For 8 crystals of four elements we calculated the minimum direct gap, effective hole mass and formation energy with r2SCAN in the unnamed plane-wave code, and the table collects those values.

| crystal | structure | minimum direct gap (eV) | hole mass (mₑ) | formation energy (eV/atom) |
|---|---|---|---|---|
| GaIn4AsP4 | R3m | 0.503 | 0.2 | -0.37 |
| AlGa2In2As5 | R3m | 0.360 | 0.1 | -0.43 |
| Cd4HgTe4Se | R3m | 0.395 | 0.1 | -0.52 |
| ScZn3InO6 | R3m | 1.842 | 1.1 | -2.12 |
| Na2TaAsO6 | R-3 | 3.422 | 2.2 | -2.21 |
| HfSi2GeO8 | I-4m2 | 2.243 | 2.0 | -2.68 |
| NaLuTi2O6 | Amm2 | 3.314 | 1.5 | -3.22 |
| CaZrAl2O6 | P4/mmm | 2.854 | 0.8 | -3.22 |

Take the 5 crystals that contain oxygen. Their mean formation energy is -2.69 eV/atom. For the remaining crystals it's -0.44 eV/atom. If you sort by formation energy, the minimum direct gap mostly goes down, so a higher formation energy tends to come with a smaller minimum direct gap. Not every crystal fits, though. Na2TaAsO6 has a formation energy of -2.21 eV/atom against -3.22 eV/atom for CaZrAl2O6, but its minimum direct gap, at 3.422 eV, is larger than the 2.854 eV of CaZrAl2O6.